Below are 9 crystals of space group Pnma. Their mean nearest-neighbour distances come from LDA calculations run in VASP 6.6.1. The mean atomic mass is read off the formula, so it does not depend on the calculations.

```
crystal  mean nearest-neighbour distance (Å)  mean atomic mass (u)
CoB                                   1.9393                  34.9
BiSeCl                                2.8057                 107.8
ZrAs2                                 2.6955                  80.4
CsPbBr3                               3.0469                 116.0
Ni3C                                  1.9048                  47.0
VOF                                   1.9909                  28.6
CsPbCl3                               2.9024                  89.3
LaLuO3                                2.1969                  72.4
CsPbI3                                3.2531                 144.2
```

Of the crystals in the table, CsPbI3 has the largest mean nearest-neighbour distance, 3.2531 Å, and Ni3C the smallest, 1.9048 Å. The mean atomic mass and the mean nearest-neighbour distance tend to go together. A higher mean atomic mass usually comes with a larger mean nearest-neighbour distance. One case against the tendency: Ni3C has a mean atomic mass of 47.0 u and VOF one of 28.6 u, but the mean nearest-neighbour distance of Ni3C (1.9048 Å) is smaller than that of VOF (1.9909 Å).